Computed values for films with (001) faces that contain germanium: ionisation energy, band gap and electron affinity

The following table gives calculated values for 10 films with (001) faces that contain germanium: the ionisation energy, band gap and electron affinity, obtained with PBEsol in VASP. These calculations use structures that had already been relaxed with PBE.

```
crystal	crystal structure	film	ionisation energy (eV)	band gap (eV)	electron affinity (eV)
GeO2(001)	P4_2/mnm	7.3 Å	7.080	0.4	6.675
GeTe(001)	Pnma	4.3 Å	4.628	0.6	4.037
SiGe(001)	Pmma	22.4 Å, H-capped	4.522	0.6	3.897
SiGe4(001)	C2/m	16.5 Å, H-capped	4.556	0.8	3.796
Si3Ge(001)	P2/m	6.8 Å, H-capped	4.606	1.0	3.639
GeSnO4(001)	P2_1/c	10.3 Å	7.234	1.0	6.206
MgGeO3(001)	C2/c	10.3 Å	6.673	2.0	4.654
SiGeO4(001)	P2_1/c	9.4 Å	7.192	2.5	4.713
Ge(001)	P4_32_12	3.6 Å, H-capped	5.720	2.7	3.054
HfGeO4(001)	I4_1/a	10.6 Å	7.598	3.4	4.201
```

Crystals with a higher ionisation energy tend to have a larger electron affinity as well, though not without exception. An exception can be seen in Ge(001) and SiGe(001). With an ionisation energy of 5.720 eV against 4.522 eV, Ge(001) has the higher ionisation energy, and still its electron affinity is smaller: 3.054 eV against 3.897 eV for SiGe(001).

The largest electron affinity belongs to GeO2(001), at 6.675 eV. The smallest electron affinity belongs to Ge(001), at 3.054 eV. Compare GeSnO4(001) and SiGeO4(001). With an ionisation energy of 7.234 eV and 7.192 eV, they are almost alike in this respect, yet the electron affinity is 6.206 eV for GeSnO4(001) and 4.713 eV for SiGeO4(001).